# Computed band gap, ionisation energy and electron affinity across films with (10-10) faces

Using the unnamed code with HSE06, the band gap, ionisation energy and electron affinity were calculated for 6 films with (10-10) faces, and the table below gives the values. Structural relaxation had already been done with r2SCAN, and the calculations use those structures.

| crystal | crystal structure | film | band gap (eV) | ionisation energy (eV) | electron affinity (eV) |
|---|---|---|---|---|---|
| GaIn5N6(10-10) | P31m | 10.4 Å | 1.3 | 5.7 | 4.42 |
| CdCN2(10-10) | R-3m | 6.1 Å | 1.6 | 5.9 | 4.28 |
| AlP(10-10) | wurtzite | 16.7 Å | 2.5 | 6.2 | 3.62 |
| Ge(10-10) | P6_3/mmc | 13.9 Å, H-capped | 1.2 | 4.6 | 3.34 |
| Sc2InN3(10-10) | P-3m1 | 8.4 Å | 0.8 | 4.0 | 3.22 |
| ThNa2F6(10-10) | P-62m | 5.2 Å | 8.1 | 9.1 | 0.97 |

In this table, ionisation energy and band gap put the crystals in exactly the same order. Taken on their own, the 3 crystals that contain nitrogen give a mean band gap of 1.2 eV, against 3.9 eV for the rest.